The table gives the minimum direct gap, surface energy and electron affinity of 12 films with (100) faces, all of which I computed at the PBEsol level using Quantum ESPRESSO.

```
crystal        crystal structure    film  minimum direct gap (eV)  surface energy (J/m²)  electron affinity (eV)
AlNO4(100)                  P2_1   3.9 Å                     5.24                  0.234                     2.8
Rb2CdCl4(100)             I4/mmm   7.8 Å                     3.49                  0.177                     2.9
Zn2TeSe(100)              Pmn2_1   4.1 Å                     2.75                  0.267                     3.0
Mg5TeS4(100)               I-4m2   4.1 Å                     1.24                  0.457                     3.2
MgSiO3(100)                 C2/m   5.2 Å                     3.00                  1.071                     3.4
Zn5Te4Se(100)               Imm2   8.5 Å                     1.84                  0.335                     3.4
NbGaO4(100)                I-4m2   3.8 Å                     4.13                  0.568                     4.0
HfTiO4(100)              P-42_1m   4.7 Å                     3.72                  1.006                     4.1
YVO4(100)               I4_1/amd   7.1 Å                     3.29                  0.559                     4.2
GaCu2BS4(100)                I-4  12.7 Å                     1.29                  1.111                     4.3
AlGa2P3(100)                  C2  11.6 Å                     1.11                  0.968                     4.4
TiO2(100)                   C2/m  11.7 Å                     3.00                  0.792                     4.7
```

GaCu2BS4(100) shows the highest surface energy in the table, 1.111 J/m², while Rb2CdCl4(100) shows the lowest, 0.177 J/m². In general, the surface energy is higher where the electron affinity is larger, although the trend is not strict. Compare YVO4(100) and MgSiO3(100). The electron affinity of YVO4(100) is larger (4.2 eV against 3.4 eV), but its surface energy is lower (0.559 J/m² against 1.071 J/m²), contrary to the tendency. I find a mean surface energy of 0.353 J/m² for the 3 crystals that contain tellurium, and of 0.721 J/m² for all others.